The table lists the formation energy and volume per atom of 8 crystals that contain zirconium, calculated with vdW-DF in SIESTA 5.4.2.

| crystal | structure | formation energy (eV/atom) | volume per atom (Å³) |
|---|---|---|---|
| ZrSiO4 | I4_1/amd | -3.216 | 11.442 |
| ZrNbC2 | P4/mmm | -0.850 | 12.452 |
| CaZrSeC | P3m1 | -0.675 | 27.332 |
| ZrHfN2 | P4/mmm | -1.923 | 12.329 |
| ZrSi2 | Cmcm | -0.507 | 17.668 |
| ZrCdSeC | P3m1 | -0.100 | 24.526 |
| Zr2Nb4C3N3 | P3m1 | -1.095 | 11.861 |
| ZrO2 | P4_2/nmc | -3.615 | 11.979 |

No crystal in the table has a volume per atom above that of CaZrSeC, which is 27.332 Å³, and none has one below that of ZrSiO4, which is 11.442 Å³. There is a general trend in the table. When the formation energy is higher, the volume per atom is in most cases larger as well.

The trend does not hold for ZrSiO4 and ZrO2. Although ZrSiO4 has the higher formation energy, -3.216 eV/atom compared with -3.615 eV/atom, its volume per atom of 11.442 Å³ is smaller than that of ZrO2, 11.979 Å³. If we take only the 4 crystals that contain carbon, the mean volume per atom is 19.043 Å³. The crystals outside this group give a mean of 13.354 Å³.